### Table of crystals that contain silver with their effective hole mass and band gap

The table lists the effective hole mass and band gap of 10 crystals that contain silver, calculated with MS2 in VASP. r2SCAN provides the relaxed crystal structures that these calculations start from. Unlike the other columns, the mean atomic mass comes from the formula alone, not from the calculations. Calculations of this kind do not show whether all of these crystals can be made, and some of them exist only on paper.

| crystal | hole mass (mₑ) | mean atomic mass (u) | band gap (eV) |
|---|---|---|---|
| Ti2InAgO6 (I-42m) | 2.2 | 41.44 | 1.13 |
| K2NbAgS4 (Fddd) | 1.4 | 50.90 | 2.40 |
| YTi2AgO6 (I-42m) | 1.9 | 38.85 | 1.70 |
| Ag3BiS3 (R3c) | 0.5 | 89.82 | 0.93 |
| AlAgSnTe4 (I-4) | 0.3 | 109.14 | 0.89 |
| K4NbVAg2S8 (F222) | 1.5 | 48.28 | 1.74 |
| Ag3AsS3 (R3c) | 0.6 | 70.67 | 1.26 |
| Ag3PS3 (R3c) | 0.6 | 64.39 | 1.45 |
| K2VAgS4 (Fddd) | 1.3 | 45.66 | 1.64 |
| Ag2SbPS6 (Cm) | 1.8 | 56.08 | 1.06 |

The effective hole mass ranges from 0.3 mₑ for AlAgSnTe4 to 2.2 mₑ for Ti2InAgO6. As a rule, the mean atomic mass is lower where the effective hole mass is larger. The tendency does not hold for Ag2SbPS6 and K2VAgS4. Although Ag2SbPS6 has a larger effective hole mass (1.8 mₑ against 1.3 mₑ), its mean atomic mass is higher than that of K2VAgS4 (56.08 u against 45.66 u).